Calculations with HSE06, performed in VASP 6.6.1, provide the band gaps of the 15 crystals that contain germanium tabulated below. The crystal structures had been relaxed with r2SCAN beforehand. The column for mean atomic mass requires no calculation, since it is determined by the chemical formula.

```
crystal,band gap (eV),mean atomic mass (u)
Ge3Sn2C (P3m1),0.00,77.89
In2CdGeO6 (P-6m2),0.00,51.07
Mg3Si2GeSb6 (P31m),0.00,77.69
W2Ge (P-31m),0.00,146.77
CaGe2 (rutile),0.00,61.78
Mg2Ge (Pnma),0.00,40.41
Ge5Te4Se (I4/mmm),0.43,95.25
Sc2GeTe3Se (Imm2),0.78,89.19
Si11Ge (P3m1),0.97,31.80
SiGe (R-3m),0.99,50.36
Ge5SnC6 (Cm),2.17,46.16
Ge3PbO8 (Immm),2.29,46.09
In2Ge2O7 (C2/m),3.86,44.26
SiGeO4 (Cmmm),5.26,27.45
Si3GeO8 (P2),6.38,23.74
```

Averaged over the 5 crystals that contain oxygen, the band gap is 3.56 eV. The average for the other crystals is 0.53 eV. Crystals with a larger band gap tend to have a lower mean atomic mass, although the relation is not strict. The trend does not hold for all pairs. The band gap of Sc2GeTe3Se is larger than that of Mg2Ge (0.78 eV against 0.00 eV), but its mean atomic mass is higher (89.19 u against 40.41 u).